## A survey of work function and mean nearest-neighbour distance in films with (10-10) faces that contain bismuth

Here we compare 8 films with (10-10) faces that contain bismuth in terms of their work function and mean nearest-neighbour distance. The values were computed with RPBE, using SIESTA 5.4.2.

| crystal | film | work function (eV) | mean nearest-neighbour distance (Å) |
|---|---|---|---|
| ZnRh2Bi(10-10) | 7 Å, Zn at the surface | 4.18 | 2.6296 |
| MgRh2Bi(10-10) | 7 Å, Mg at the surface | 3.32 | 2.6994 |
| Rh2SnBi(10-10) | 7 Å, Sn at the surface | 3.89 | 2.7266 |
| RhBi(10-10) | 7 Å, Bi at the surface | 3.98 | 2.7849 |
| Li7La3Cu2Bi6(10-10) | 12 Å, Cu at the surface | 3.96 | 2.8305 |
| Li3LaBi2(10-10) | 12 Å, Li at the surface | 3.28 | 2.9282 |
| Li7La3Ag2Bi6(10-10) | 12 Å, Ag at the surface | 4.04 | 2.9400 |
| Li7La3In2Bi6(10-10) | 12 Å, In at the surface | 4.06 | 2.9800 |

The work function does not follow the mean nearest-neighbour distance in any recognisable way across this set. In this set, no crystal exceeds ZnRh2Bi(10-10) in work function (4.18 eV), and none falls below Li3LaBi2(10-10) (3.28 eV).